We calculated the ionisation energy, surface energy, electron affinity and band gap of 8 films that contain hafnium. The method was PBEsol. The calculations ran in Quantum ESPRESSO.

| crystal | crystal structure | film | ionisation energy (eV) | surface energy (J/m²) | electron affinity (eV) | band gap (eV) |
|---|---|---|---|---|---|---|
| HfO2(100) | rutile | 12.0 Å | 7.719 | 1.416 | 3.63 | 4.1 |
| BaHfS3(11-20) | P3m1 | 8.9 Å | 4.315 | 0.179 | 2.53 | 1.8 |
| HfSnS4(110) | Imma | 5.1 Å | 5.992 | 0.447 | 4.89 | 1.1 |
| HfNbO4(100) | P-42_1m | 9.6 Å | 4.406 | 0.996 | 3.99 | 0.4 |
| Rb2CaHfSe4(010) | C2/m | 4.0 Å | 5.063 | 0.288 | 2.57 | 2.5 |
| HfTa2O6(11-20) | P-3m1 | 5.4 Å | 3.229 | 1.527 | 3.05 | 0.2 |
| HfSnO4(010) | Cmmm | 13.6 Å | 7.375 | 1.214 | 5.57 | 1.8 |
| ZrHfO4(001) | P2_1/c | 5.4 Å | 6.755 | 1.359 | 3.16 | 3.6 |

Crystals with a higher ionisation energy mostly have a larger band gap as well. Not every pair follows the trend. For HfSnS4(110), the ionisation energy is 5.992 eV and the band gap is 1.1 eV. For BaHfS3(11-20), they are 4.315 eV and 1.8 eV. So HfSnS4(110) has the higher ionisation energy but the smaller band gap. HfO2(100) has the largest band gap, with 4.1 eV. HfTa2O6(11-20) has the smallest, with 0.2 eV.